Listed below are 11 crystals of three elements. Their effective electron mass, effective hole mass, formation energy and density were calculated in GPAW with r2SCAN.

| crystal | electron mass (mₑ) | hole mass (mₑ) | formation energy (eV/atom) | density (g/cm³) |
|---|---|---|---|---|
| KNbSe3 (R3m) | 0.43 | 0.517 | −0.976 | 4.4 |
| Cu4I3Cl (P-43m) | 0.21 | 0.585 | −0.350 | 5.4 |
| CaCu2O2 (I4_1/amd) | 0.25 | 0.611 | −1.511 | 5.1 |
| MgCdTe2 (P3m1) | 0.14 | 0.362 | −0.809 | 4.7 |
| SrMgBr4 (P4/mmm) | 0.35 | 0.818 | −1.963 | 4.0 |
| AlGa4As5 (Cm) | 0.07 | 0.151 | −0.492 | 4.9 |
| Ag2PtCl6 (Fm-3m) | 0.53 | 1.738 | −0.507 | 5.0 |
| AlIn2As3 (Imm2) | 0.06 | 0.134 | −0.472 | 5.0 |
| CsAu3Te2 (P-3m1) | 0.31 | 0.976 | −0.464 | 7.6 |
| ZnIn2S4 (P-42m) | 0.20 | 0.490 | −0.842 | 4.2 |
| MgZn3Se4 (P-4m2) | 0.15 | 0.355 | −0.997 | 4.7 |

The highest density belongs to CsAu3Te2 at 7.6 g/cm³, the lowest density to SrMgBr4 at 4.0 g/cm³. Where density is higher, formation energy is mostly higher as well. CaCu2O2 and MgCdTe2 go against this. CaCu2O2 has the higher density (5.1 g/cm³ against 4.7 g/cm³) but a lower formation energy (−1.511 eV/atom against −0.809 eV/atom). The tendency also fails for MgZn3Se4 and ZnIn2S4: with a higher density than ZnIn2S4 (4.7 g/cm³ against 4.2 g/cm³), MgZn3Se4 still has a lower formation energy (−0.997 eV/atom against −0.842 eV/atom). Despite close density values of 5.1 g/cm³ and 5.0 g/cm³, CaCu2O2 and Ag2PtCl6 differ clearly in formation energy: −1.511 eV/atom and −0.507 eV/atom.